### Calculated lattice parameter a, elastic constant C11 and elastic constant C13 of crystals of space group P3m1 that contain nitrogen

The table below lists the lattice parameter a, elastic constant C11 and elastic constant C13 of 16 crystals of space group P3m1 that contain nitrogen, all of which were calculated with MACE-MPA-0 in MACE.

```
crystal     a (Å)  C11 (GPa)  C13 (GPa)
Al5GaAs3N3   3.47     136.21       84.2
Sc2AlInN4    3.47     221.58      107.8
MgSnN2       3.47     201.41       68.0
ScGa4InN6    3.31     227.59       67.5
YAlInN3      3.27     277.71       89.6
NbRuN2       3.27     248.51      126.4
ZrHfTiN3     3.17     438.19      180.5
ZrNbCrN3     3.14     400.79      193.6
AlB3As2N2    3.14     130.67      112.5
TaAlN2       3.13     339.60      164.2
Ta3Nb3CN2    3.11     413.01      198.0
MgVN2        3.04     225.85       81.5
Nb4VAlN6     3.01     394.70      237.2
TiNb4CN4     2.96     544.89      198.5
Nb4MoCN4     2.95     566.38      230.6
V3Al2MoN2    2.88     312.67      174.2
```

The table suggests that a larger lattice parameter a goes, more often than not, with a lower elastic constant C13. This tendency does not hold everywhere. NbRuN2 has a larger lattice parameter a than MgVN2 (3.27 Å against 3.04 Å), yet its elastic constant C13 of 126.4 GPa is higher than the 81.5 GPa of MgVN2. The comparison of Ta3Nb3CN2 with V3Al2MoN2 also runs against the trend, since Ta3Nb3CN2 reaches a larger lattice parameter a (3.11 Å versus 2.88 Å) but its elastic constant C13 (198.0 GPa) is higher than that of V3Al2MoN2 (174.2 GPa). Taking the mean lattice parameter a separately, we obtain 2.98 Å for the 3 crystals that contain vanadium and 3.22 Å for all others. It should be kept in mind that these calculations say nothing about whether every crystal listed can be synthesised, and some are known only from theory.